We tabulate the maximum atomic spin moment and density of states near the Fermi level for 7 sheets that contain vanadium. Every entry was calculated. The method is LDA, and the program is Quantum ESPRESSO 7.5. All structures had been relaxed with PBE+D3(BJ) before this step.

\begin{tabular}{lrrr}
\hline
crystal & form & max. spin moment of an atom (μB) & DOS within 0.2 eV of the Fermi level (states/eV per atom) \\
\hline
VAsBr & 2 layers & 0.117 & 1.01 \\
VClO & 2 layers & 1.481 & 0.90 \\
VTeSe & 3 layers & 0.538 & 0.83 \\
V2CO2 & 3 layers & 0.234 & 0.82 \\
VS2 & single layer & 0.000 & 0.79 \\
VSe2 & 2 layers & 0.001 & 0.77 \\
TaVTe4 & single layer & 0.899 & 0.68 \\
\hline
\end{tabular}

VClO has the largest maximum atomic spin moment in the table, at 1.481 μB. VS2 has the smallest, at 0.000 μB. The density of states near the Fermi level and the maximum atomic spin moment seem unrelated in this set.